## Crystals that contain silver and their calculated density, formation energy and mean nearest-neighbour distance

The following table gives density, formation energy and mean nearest-neighbour distance for 8 crystals that contain silver. The values were obtained from PBE calculations performed with VASP. The mean atomic mass column follows from the formulas and is not an outcome of the calculations.

\begin{tabular}{lrrrrr}
\hline
crystal & structure & density (g/cm³) & formation energy (eV/atom) & mean atomic mass (u) & mean nearest-neighbour distance (Å) \\
\hline
V4Ag2O11 & C2/m & 4.645 & -1.9385 & 35.03 & 1.79 \\
MgNi2AgGe2 & Pmn2\_1 & 7.123 & -0.2230 & 65.80 & 2.51 \\
Ag2ClF & R-3m & 6.100 & -0.6970 & 67.55 & 2.60 \\
CsAgF2 & P4/mmm & 5.137 & -1.6357 & 69.69 & 2.79 \\
Ag2Sb2Te3S3 & Cm & 5.206 & -0.0097 & 93.82 & 2.59 \\
NiAg3 & Cmmm & 9.892 & 0.1755 & 95.58 & 2.82 \\
AlAgTe2 & R-3m & 6.462 & -0.2133 & 97.51 & 2.89 \\
AlAgTe2 & P-42\_1m & 6.154 & -0.1674 & 97.51 & 2.80 \\
\hline
\end{tabular}

Density and formation energy broadly go together in this set, with a higher density usually matched by a higher formation energy. MgNi2AgGe2 and Ag2Sb2Te3S3 run against this tendency. The density of MgNi2AgGe2 is higher (7.123 g/cm³ against 5.206 g/cm³), yet its formation energy is lower (-0.2230 eV/atom against -0.0097 eV/atom). The density ranges from 4.645 g/cm³ for V4Ag2O11 to 9.892 g/cm³ for NiAg3. Although their density is almost equal, at 5.137 g/cm³ for CsAgF2 and 5.206 g/cm³ for Ag2Sb2Te3S3, the two differ markedly in formation energy: -1.6357 eV/atom against -0.0097 eV/atom.